Below are volume per atom, formation energy and band gap of 15 crystals that contain calcium, calculated with vdW-DF-cx using SIESTA.

```
crystal       structure  volume per atom (Å³)  formation energy (eV/atom)  band gap (eV)
SrCaTa2O6        P4/mmm                  12.9                      −3.098           0.00
Ca2Zn5O7            R3m                  13.3                      −2.032           1.19
SrCaHf2O6        P4/mmm                  13.8                      −3.549           3.65
BaCaHf2O6          Amm2                  14.1                      −3.678           3.66
CaNi2       cubic Laves                  14.7                      −0.144           0.00
CaCu5            P6/mmm                  14.7                      −0.103           0.00
CaHfN2           P4/nmm                  15.6                      −1.820           1.67
CaHfF6            Fm-3m                  19.4                      −3.972           7.50
CaLi4MgSn2         R-3m                  19.9                      −0.447           0.00
CaLi4CdSn2         R-3m                  20.1                      −0.424           0.00
CaLi2       cubic Laves                  27.9                      −0.034           0.00
Ca3SiSe            P3m1                  28.0                      −0.934           0.82
CaY2Te4            P2/m                  33.4                      −1.557           0.45
Ca3SbAs            Pmm2                  35.5                      −0.957           0.81
Ca2MgTe3             Cc                  40.3                      −1.224           2.99
```

Where the band gap is larger, the formation energy is mostly lower. One exception is Ca3SiSe. Its band gap is larger than that of SrCaTa2O6 (0.82 eV vs 0.00 eV), but its formation energy is higher (−0.934 eV/atom vs −3.098 eV/atom). For the 4 entries that contain hafnium, the band gap averages 4.12 eV. The remaining ones average 0.57 eV.